# Calculated density and mean nearest-neighbour distance of crystals that contain bismuth

Calculations with revPBE+D3(BJ) in CP2K 2026.2 gave the density and mean nearest-neighbour distance of 12 crystals that contain bismuth. The table shows the results. The mean atomic mass is set by the formula of each crystal. The calculations do not affect it.

| crystal | density (g/cm³) | mean nearest-neighbour distance (Å) | mean atomic mass (u) |
|---|---|---|---|
| Ca12Bi2Sb3PO3 (Fmm2) | 4.3 | 2.63 | 64.0 |
| Ca4BiSbO (I4mm) | 4.7 | 2.67 | 72.4 |
| AuBiCl4 (Cmmm) | 5.3 | 2.69 | 91.3 |
| BiIO (P4/nmm) | 8.1 | 2.70 | 117.3 |
| Ba3Ca3GaBiO2 (P-4m2) | 5.1 | 2.72 | 84.3 |
| AgBiTeSe (R3m) | 7.0 | 2.81 | 130.9 |
| NaBiSe2 (R-3m) | 6.3 | 2.95 | 97.5 |
| BiSb3Te5S (Cm) | 7.0 | 2.97 | 124.4 |
| BiTeCl (P6_3mc) | 6.5 | 2.99 | 124.0 |
| BiSbTe2Se (R3m) | 7.4 | 3.01 | 133.0 |
| BiSbTe3 (R3m) | 7.4 | 3.06 | 142.7 |
| CaBi2 (Cmcm) | 8.6 | 3.24 | 152.7 |

The mean nearest-neighbour distance ranges from 2.63 Å for Ca12Bi2Sb3PO3 to 3.24 Å for CaBi2. There is a trend between the mean atomic mass and the mean nearest-neighbour distance. Crystals with a higher mean atomic mass mostly show a larger mean nearest-neighbour distance. AgBiTeSe and BiTeCl go against this trend. AgBiTeSe has the higher mean atomic mass of the two, 130.9 u against 124.0 u. Yet its mean nearest-neighbour distance is smaller: 2.81 Å against 2.99 Å.